Below are bulk modulus, density and volume per atom for 6 crystals of space group P6_3/mmc. These are calculated values, obtained with MEAM in LAMMPS. Unlike the other columns, the mean atomic mass follows directly from the formula.

<table>
<tr><th>crystal</th><th>mean atomic mass (u)</th><th>bulk modulus (GPa)</th><th>density (g/cm³)</th><th>volume per atom (Å³)</th></tr>
<tr><td>LiMg2</td><td>18.5</td><td>25.1</td><td>1.42</td><td>21.67</td></tr>
<tr><td>Al</td><td>27.0</td><td>78.9</td><td>2.70</td><td>16.60</td></tr>
<tr><td>Si</td><td>28.1</td><td>101.0</td><td>2.32</td><td>20.09</td></tr>
<tr><td>Ni2Pd</td><td>74.6</td><td>174.9</td><td>9.70</td><td>12.78</td></tr>
<tr><td>Ni3Pd</td><td>70.6</td><td>186.6</td><td>9.71</td><td>12.08</td></tr>
<tr><td>C</td><td>12.0</td><td>443.9</td><td>3.54</td><td>5.63</td></tr>
</table>

C has the highest bulk modulus in the table, at 443.9 GPa. LiMg2 has the lowest, at 25.1 GPa. The bulk modulus and the volume per atom tend to move in opposite directions in this table. Si and Al go against this tendency. Si has the higher bulk modulus of the two (101.0 GPa against 78.9 GPa). Yet its volume per atom is larger: 20.09 Å³ against 16.60 Å³.